**The formation energy and mean nearest-neighbour distance of crystals that contain potassium compared**

For this exercise we take 18 crystals that contain potassium and tabulate their formation energy and mean nearest-neighbour distance, values that were calculated with r2SCAN+D3(BJ)-ATM using the unnamed plane-wave code. Note that the column for the mean atomic mass comes from the formula alone and not from the calculations.

\begin{tabular}{lrrrr}
\hline
crystal & structure & formation energy (eV/atom) & mean atomic mass (u) & mean nearest-neighbour distance (Å) \\
\hline
K2La2Zr3SnO12 & I4mm & -3.25 & 47.0 & 2.2017 \\
KLaZrSnO6 & I4/mmm & -2.99 & 48.4 & 2.1917 \\
K3Ta2NbO9 & P4/mmm & -2.91 & 47.7 & 2.1569 \\
KLiTa2O6 & R3 & -2.90 & 50.4 & 2.0062 \\
K2TaNbO6 & Pm & -2.88 & 44.8 & 2.0971 \\
KLiTaNbO6 & R3 & -2.83 & 41.6 & 1.9875 \\
KNbO3 & cubic perovskite & -2.80 & 36.0 & 2.1598 \\
KNaNb2O6 & R3m & -2.77 & 34.4 & 2.0403 \\
KNbO3 & R-3 & -2.77 & 36.0 & 2.0526 \\
KLiNb2O6 & R3 & -2.75 & 32.8 & 1.9754 \\
KLiNb2O6 & R3m & -2.75 & 32.8 & 1.9771 \\
K2La2ZrSn3O12 & I4mm & -2.71 & 49.8 & 2.1811 \\
K2TaBiO6 & Fm-3m & -2.12 & 56.4 & 2.1672 \\
K2TaBiO6 & Amm2 & -2.10 & 56.4 & 2.1487 \\
KNaY4Cu2S8 & Amm2 & -1.98 & 50.1 & 2.5596 \\
K3Ta2NbSe9 & P4/mmm & -0.93 & 85.5 & 2.7392 \\
K2BrClO6 & R3m & -0.79 & 29.0 & 1.8382 \\
K4CdP2 & R-3m & -0.47 & 47.2 & 2.8974 \\
\hline
\end{tabular}

If we compare the mean nearest-neighbour distance with the formation energy, no clear pattern emerges from these crystals. The formation energy is highest for K4CdP2, at −0.47 eV/atom, and lowest for K2La2Zr3SnO12, at −3.25 eV/atom. A similar mean nearest-neighbour distance does not guarantee a similar formation energy. For K2La2Zr3SnO12 and K2TaBiO6 (Fm-3m) the mean nearest-neighbour distance is 2.2017 Å and 2.1672 Å, but the formation energy is −3.25 eV/atom and −2.12 eV/atom.